Density of states near the Fermi level and change in volume per atom of point defects in crystals that contain platinum

VASP calculations at the PBEsol level supplied the density of states near the Fermi level and change in volume per atom of the 10 point defects in crystals that contain platinum collected here.

| crystal | crystal structure | defect | DOS within 0.4 eV of the Fermi level (states/eV per atom) | change in volume (%) |
|---|---|---|---|---|
| PdPtSi2 | Pmc2_1 | 6.25% Ge | 0.26 | 0.6 |
| PtIr | R-3m | Ag-doped, cell of 32 atoms | 1.26 | 0.2 |
| AlPt3 | P4/mbm | 4.17% Zn | 0.45 | -0.3 |
| Pd2Pt2Si3Ge | Pm | 8.33% Ga | 0.25 | 0.3 |
| PdPt3Si3Ge | Pm | 16.7% Ga | 0.23 | 0.4 |
| Zn3Pt3Sn2 | Pmm2 | 8.33% Al | 0.30 | 0.3 |
| Pt7Sb | Fm-3m | 12.5% In | 1.03 | -0.1 |
| La2AuPt | Amm2 | 12.5% Sr | 0.75 | 0.6 |
| CoNiPt2 | Pmmm | 12.5% Al | 1.21 | 0.6 |
| Fe3Ni5Pt4 | Pmmm | 12.5% Zn | 0.95 | -0.7 |

Of all the crystals listed, Ag-doped PtIr has the highest density of states near the Fermi level (1.26 states/eV per atom) and PdPt3Si3Ge with 16.7% Ga the lowest density of states near the Fermi level (0.23 states/eV per atom). No clear link between change in volume per atom and density of states near the Fermi level emerges from these rows. The 3 crystals that contain palladium have a mean density of states near the Fermi level of 0.25 states/eV per atom, against 0.85 states/eV per atom for the rest.